**Volume per atom and bulk modulus of crystals that contain aluminium**

Each of the 14 crystals that contain aluminium in the table was calculated with PET-OMAD-S in UPET, and the columns give the volume per atom and bulk modulus that came out.

| crystal | volume per atom (Å³) | bulk modulus (GPa) |
|---|---|---|
| AlPt3 (I4/mcm) | 14.51 | 230 |
| Nb3Al2W3 (R32) | 16.05 | 192 |
| ZrTa3Al2C2 (P3m1) | 14.74 | 165 |
| AlGa5PN5 (P3m1) | 12.40 | 155 |
| Al2In3SbN4 (Cm) | 16.03 | 114 |
| Sc3AlC (Pm-3m) | 17.83 | 97 |
| TiTaAl8 (P2/m) | 16.33 | 97 |
| GaAlAs2 (P3m1) | 22.83 | 68 |
| Al2InAs2P (P3m1) | 23.70 | 65 |
| AlGaInAs3 (Imm2) | 24.53 | 61 |
| AlGaIn2As4 (P3m1) | 25.48 | 59 |
| AlIn5Sb4N2 (Pm) | 25.79 | 56 |
| AlInTe3 (R-3) | 29.09 | 51 |
| AlIn2Sb2P (Imm2) | 29.28 | 51 |

The volume per atom of Nb3Al2W3 (16.05 Å³) is very close to that of TiTaAl8 (16.33 Å³), while the bulk modulus is clearly different: 192 GPa for Nb3Al2W3 and 97 GPa for TiTaAl8. If you compare two crystals from the table, the one with the larger volume per atom usually has the lower bulk modulus. The tendency does not hold for Nb3Al2W3 and AlGa5PN5. The volume per atom of Nb3Al2W3 is larger, 16.05 Å³ compared with 12.40 Å³, but its bulk modulus, 192 GPa, is higher than that of AlGa5PN5, 155 GPa.